## Volume per atom and Fermi velocity in crystals that contain gallium

Calculated with PBEsol in GPAW: volume per atom and Fermi velocity of 10 crystals that contain gallium.

```
crystal    structure  volume per atom (Å³)  mean Fermi velocity (×10⁵ m/s)
LuGaIn2       P4/mmm                 21.26                             7.3
AlGaSbAs        C2/m                 20.28                            10.9
GaAuRe2       P4/mmm                 14.88                             4.7
CaGa2           R-3m                 24.18                             6.9
ScZrGa2         Pmmm                 18.11                             3.4
Ga2InCu       P4/mmm                 17.43                            12.1
Ga2Ag         I4/mmm                 17.06                            10.9
GaSi           I-4m2                 16.78                            11.7
Mn3Ga     Cu3Au type                 11.63                             2.0
AlGa       CsCl type                 17.35                            16.2
```

No clear link between Fermi velocity and volume per atom appears here. CaGa2 has the largest volume per atom in the table, 24.18 Å³. Mn3Ga has the smallest, 11.63 Å³.